### Table of work function and density of states near the Fermi level, films that contain nitrogen

Calculations with PBE in CP2K gave the work function and density of states near the Fermi level shown here. The set covers 7 films that contain nitrogen. Structures come from an earlier relaxation with PBEsol.

| crystal | crystal structure | film | work function (eV) | DOS within 0.2 eV of the Fermi level (states/eV per atom) |
|---|---|---|---|---|
| Ti3CN2(001) | Immm | 18.0 Å | 2.91 | 0.36 |
| ZrTi2N3(010) | Immm | 4.4 Å | 2.50 | 0.53 |
| TiWN2(11-20) | P-6m2 | 4.3 Å | 4.02 | 0.79 |
| Ta5NbN6(10-10) | P-62m | 4.5 Å | 4.62 | 0.91 |
| Ti2CN(010) | Pmmn | 8.5 Å | 3.46 | 0.21 |
| VWCN(11-20) | R3m | 7.5 Å | 4.23 | 0.63 |
| Nb2WCN2(010) | Amm2 | 4.4 Å | 4.10 | 0.76 |

Top of the range in density of states near the Fermi level: Ta5NbN6(10-10), 0.91 states/eV per atom. Bottom: Ti2CN(010), 0.21 states/eV per atom. In most cases, where the density of states near the Fermi level is higher, the work function is larger. Compare ZrTi2N3(010) and Ti2CN(010). ZrTi2N3(010) has the higher density of states near the Fermi level, 0.53 states/eV per atom against 0.21 states/eV per atom. Its work function, 2.50 eV, is still smaller than the 3.46 eV of Ti2CN(010). The 4 crystals that contain titanium have a mean density of states near the Fermi level of 0.47 states/eV per atom. The rest average 0.77 states/eV per atom.